# Calculated volume per atom and Young's modulus for crystals of four elements

The following table gives the volume per atom and Young's modulus for 11 crystals of four elements. The values are results of PET-OMat-S calculations run in UPET. No calculation is involved in the mean atomic mass, which is fixed by the chemical formula.

```
crystal,structure,volume per atom (Å³),Young's modulus (GPa),mean atomic mass (u)
Ga3In2BSb6,Pmm2,29.74,64.45,98.3
AlIn4As4P,Imm2,27.59,73.12,81.7
MnCrAlSb,P2_1,15.71,127.68,63.9
TiNi2PdSi4,Pm,13.88,129.46,48.0
Ta5NbCo2S12,P321,16.92,152.50,75.0
TiFePdSi2,I-4m2,14.21,154.56,53.3
FeCo3Ni3Pd2,P31m,11.90,235.27,69.1
TiAl4Co6Mo,I4/mmm,12.08,239.80,50.4
ZrV2W3Si3,Amm2,15.16,249.76,92.1
Y2Al3InN6,C2/m,11.25,271.14,38.1
Fe2CoNiB2,Cm,8.89,280.10,41.8
```

In general, the Young's modulus is lower where the volume per atom is larger. Against this tendency, ZrV2W3Si3 has a larger volume per atom than TiNi2PdSi4 (15.16 Å³ and 13.88 Å³) but a higher Young's modulus (249.76 GPa and 129.46 GPa). For the rest of the table the mean Young's modulus is 152.88 GPa, whereas for the 4 crystals that contain cobalt it is 226.92 GPa. Among the entries, Fe2CoNiB2 has the highest Young's modulus, at 280.10 GPa, and Ga3In2BSb6 has the lowest Young's modulus, at 64.45 GPa.